# Computed band gap and ionisation energy of films with (010) faces

Calculations with PBE in Quantum ESPRESSO 7.5 gave the band gap and ionisation energy of 13 films with (010) faces, which are listed in the table. Relaxed structures were taken from prior PBEsol calculations.

```
crystal       crystal structure                    film  band gap (eV)  ionisation energy (eV)
Ba2CuO3(010)               Immm                   8.2 Å          0.729                    3.09
YSc2N3(010)                Immm                   6.9 Å          0.171                    3.30
CdAs(010)                     –  8 Å, As at the surface          0.697                    4.55
RuAs2(010)                 Pnnm                  12.3 Å          0.293                    5.01
MgCd3O4(010)               Amm2                  13.0 Å          0.557                    5.48
Al2InP3(010)               Imm2                   5.9 Å          0.396                    5.55
Ta2O5(010)                 Cmmm                  19.5 Å          1.002                    5.58
Nb2O5(010)                 Pmmn                  19.3 Å          1.147                    5.75
ZrHfO4(010)              P2_1/m                   5.4 Å          3.109                    5.78
BaSeO3(010)              P2_1/m                   8.5 Å          3.607                    5.96
Mg2SnO4(010)               Pbam                  14.7 Å          3.077                    6.70
HfSiO4(010)                Cmmm                  16.3 Å          1.542                    6.99
NbAlO4(010)                Pnc2                  11.5 Å          3.023                    7.23
```

At the two ends of the range of ionisation energy stood NbAlO4(010) with 7.23 eV and Ba2CuO3(010) with 3.09 eV. A higher ionisation energy tended to go with a larger band gap in this table.

Not every pair followed it. RuAs2(010) had a higher ionisation energy than Ba2CuO3(010) (5.01 eV against 3.09 eV), but a band gap of 0.293 eV, which was smaller than the 0.729 eV of Ba2CuO3(010). The 9 crystals that contain oxygen averaged 5.84 eV in ionisation energy, while all other crystals averaged 4.60 eV. The ionisation energy was about the same for Nb2O5(010) (5.75 eV) and ZrHfO4(010) (5.78 eV), while the band gap was not: 1.147 eV for Nb2O5(010), 3.109 eV for ZrHfO4(010).